## Computed band gap, formation energy and mean nearest-neighbour distance of selected crystals of space group Imma that contain oxygen

Calculations with PBEsol in VASP 6.6.1 provide the band gap, formation energy and mean nearest-neighbour distance of the 7 crystals of space group Imma that contain oxygen compiled below.

| crystal | band gap (eV) | formation energy (eV/atom) | mean nearest-neighbour distance (Å) |
|---|---|---|---|
| Cd3SiO | 0.00 | -0.1137 | 2.42 |
| MgMnPtO4 | 0.00 | -1.4375 | 1.96 |
| TiMnO3 | 0.29 | -2.3923 | 1.97 |
| ZnGeSnO4 | 0.52 | -1.3216 | 2.06 |
| ScAlO3 | 3.50 | -3.3205 | 1.91 |
| LaAlO3 | 3.73 | -3.4545 | 2.01 |
| YAlO3 | 4.34 | -3.4479 | 1.95 |

A higher formation energy generally goes with a smaller band gap in this set. ZnGeSnO4 and MgMnPtO4 depart from this tendency. ZnGeSnO4 has the higher formation energy (-1.3216 eV/atom against -1.4375 eV/atom), yet its band gap (0.52 eV) is larger than that of MgMnPtO4 (0.00 eV).